**Calculated maximum atomic spin moment and maximum gap near the Fermi level for point defects in crystals that contain oxygen**

For 13 point defects in crystals that contain oxygen, the maximum atomic spin moment and maximum gap near the Fermi level were calculated with HSE06@PBE, using GPAW 26.7.0, and are collected in the following table. The crystal structures had been relaxed with r2SCAN before these calculations were made.

\begin{tabular}{lrrrr}
\hline
crystal & crystal structure & defect & max. spin moment of an atom (μB) & max. gap near the Fermi level (eV) \\
\hline
Y2TaNbO8 & C2 & Hf-doped, cell of 24 atoms & 0.65 & 3.862 \\
SiO2 & P3\_221 & H-doped, cell of 27 atoms & 0.28 & 3.499 \\
HfO2 & P2\_1/c & 6.25\% N & 0.23 & 3.395 \\
K2CaC2O6 & R-3m & 25\% Sr & 0.11 & 3.232 \\
LiBO2 & P2\_1/c & Cl-doped, cell of 32 atoms & 0.11 & 3.213 \\
YNbO4 & P2\_1 & Nb vacancy, cell of 23 atoms & 0.37 & 3.045 \\
MoPO5 & P4/n & Mo vacancy, cell of 27 atoms & 1.05 & 3.004 \\
Al2GaInO6 & R3 & Mo-doped, cell of 40 atoms & 2.35 & 2.807 \\
Na2PHO4 & P2\_1 & N-doped, cell of 32 atoms & 0.27 & 2.781 \\
Li2GeO3 & Cmc2\_1 & F-doped, cell of 36 atoms & 0.21 & 2.642 \\
NaReO4 & I4\_1/a & 12.5\% N & 0.25 & 2.227 \\
CsO & Immm & N-doped, cell of 32 atoms & 0.24 & 2.008 \\
Pb2SO5 & C2/m & 25\% In & 0.29 & 1.217 \\
\hline
\end{tabular}

No clear relation between the maximum gap near the Fermi level and the maximum atomic spin moment can be seen in this table.